**Longitudinal speed of sound and electronic permittivity, computed for crystals that contain thallium**

This table covers 6 crystals that contain thallium. Their longitudinal speed of sound and electronic permittivity were calculated with PBE using Quantum ESPRESSO 7.5.

```
crystal             longitudinal speed of sound (km/s)  electronic relative permittivity
K3TlCl4 (Pm-3m)                                  3.144                              2.78
TlCl (CsCl type)                                 2.219                              5.02
TlCl (zinc blende)                               1.780                              2.87
TlCl (rock salt)                                 2.202                              4.09
CsTlBr2 (P-3m1)                                  2.069                              3.28
CsTlI2 (P-3m1)                                   1.880                              3.67
```

Across these crystals, longitudinal speeds of sound and electronic permittivities vary without evident connection. The electronic permittivity ranges from 2.78 for K3TlCl4 to 5.02 for TlCl (CsCl type).